This page collects calculated elastic constant C12, Debye temperature and elastic constant C44 for 9 crystals of space group P3m1 that contain sulfur. The calculations used PBEsol in VASP.

```
crystal	C12 (GPa)	elastic Debye temperature (K)	C44 (GPa)
LaYS3	70	236.8	42.4
Al2CS	69	629.2	39.3
Zn4TeSeS2	49	284.5	23.4
ZnCd2SeS2	48	233.0	17.0
BeCd3Se2S2	46	222.2	15.1
CdHgS2	53	186.5	13.9
Cd2SeS	48	195.9	13.8
Mg2Hg2SeS3	49	198.6	13.8
Hg3TeS2	41	146.1	11.4
```

- The highest elastic constant C12 in the table belongs to LaYS3, at 70 GPa. The lowest belongs to Hg3TeS2, at 41 GPa.
- Crystals with a higher elastic constant C12 mostly have a higher elastic constant C44 as well.
- An example against the trend: Mg2Hg2SeS3 has an elastic constant C12 of 49 GPa, BeCd3Se2S2 one of 46 GPa. The elastic constant C44 of Mg2Hg2SeS3 is 13.8 GPa, which is lower than 15.1 GPa for BeCd3Se2S2.
- The 5 crystals that contain selenium have a mean elastic constant C12 of 48 GPa. The others average 58 GPa.